I've put the electron affinity, ionisation energy and band gap of 10 films that contain gallium into the table below. The figures come from HSE06@PBE calculations run in GPAW. I should mention that the crystal structures were relaxed beforehand with PBE, not with the method used here.

| crystal | crystal structure | film | electron affinity (eV) | ionisation energy (eV) | band gap (eV) |
|---|---|---|---|---|---|
| AlGaO3(100) | C2/m | 10.4 Å | 3.986 | 8.1 | 4.128 |
| Ga3AlN4(010) | Cm | 6.4 Å | 3.573 | 6.8 | 3.191 |
| Ga2Se3(010) | Cc | 6.0 Å | 3.871 | 6.2 | 2.341 |
| Al2GaIn2P5(010) | Cm | 4.0 Å | 3.398 | 6.1 | 2.734 |
| Ga2InN3(010) | Cm | 15.0 Å | 4.359 | 6.0 | 1.657 |
| Al2GaInP4(010) | Cm | 9.9 Å | 4.144 | 5.9 | 1.800 |
| GaAlAs2(11-20) | P3m1 | 10.1 Å | 3.683 | 5.6 | 1.944 |
| GaIn2AsP2(100) | Imm2 | 8.3 Å | 3.714 | 5.6 | 1.853 |
| Ga6As5P(010) | Cm | 6.1 Å | 4.496 | 5.5 | 0.966 |
| AlGa4P5(100) | I-4 | 17.4 Å | 3.195 | 5.0 | 1.855 |

In most cases a higher ionisation energy goes with a larger band gap, although there are exceptions. The trend breaks down for Ga2InN3(010) and AlGa4P5(100). Although Ga2InN3(010) has the higher ionisation energy of the two (6.0 eV and 5.0 eV), its band gap is smaller than that of AlGa4P5(100) (1.657 eV and 1.855 eV).